In this round I calculated formation energy and band gap for 13 crystals of two elements using the unnamed code with r2SCAN+rVV10+SOC, and I list the values here. I list the mean atomic mass for reference. It comes from the chemical formula, not from the calculations.

| crystal | mean atomic mass (u) | formation energy (eV/atom) | band gap (eV) |
|---|---|---|---|
| SrCl2 (fluorite) | 52.8 | -2.926 | 5.87 |
| MoS2 (P6_3/mmc) | 53.4 | -1.068 | 1.01 |
| PdSi (Pnma) | 67.3 | -0.519 | 0.00 |
| MoSe2 (R3m) | 84.6 | -0.752 | 0.98 |
| MoSe2 (P6_3/mmc) | 84.6 | -0.753 | 0.97 |
| PtSi (Pnma) | 111.6 | -0.657 | 0.00 |
| MoTe2 (P6_3/mmc) | 117.0 | -0.297 | 0.85 |
| MoTe2 (R3m) | 117.0 | -0.293 | 0.89 |
| PbSe (Cmcm) | 143.1 | -0.543 | 0.75 |
| CuAu3 (Pmm2) | 163.6 | 0.012 | 0.00 |
| Au3Pd (Pmm2) | 174.3 | -0.068 | 0.00 |
| AgAu3 (Pmm2) | 174.7 | -0.038 | 0.00 |
| InAu3 (Pmm2) | 176.4 | -0.113 | 0.00 |

CuAu3 comes out with the highest formation energy in the table, 0.012 eV/atom, while the lowest formation energy, -2.926 eV/atom, belongs to SrCl2. As far as I can see, the mean atomic mass tends to follow the formation energy: where the formation energy is higher, the mean atomic mass is usually higher too. The trend fails for CuAu3 and InAu3. CuAu3 leads in formation energy, 0.012 eV/atom to -0.113 eV/atom, and yet its mean atomic mass of 163.6 u is lower than the 176.4 u of InAu3. For the series MoS2 -1.068 eV/atom, MoSe2 (P6_3/mmc) -0.753 eV/atom, MoTe2 (P6_3/mmc) -0.297 eV/atom, in which a single element moves down its group, each step gives a larger value of formation energy.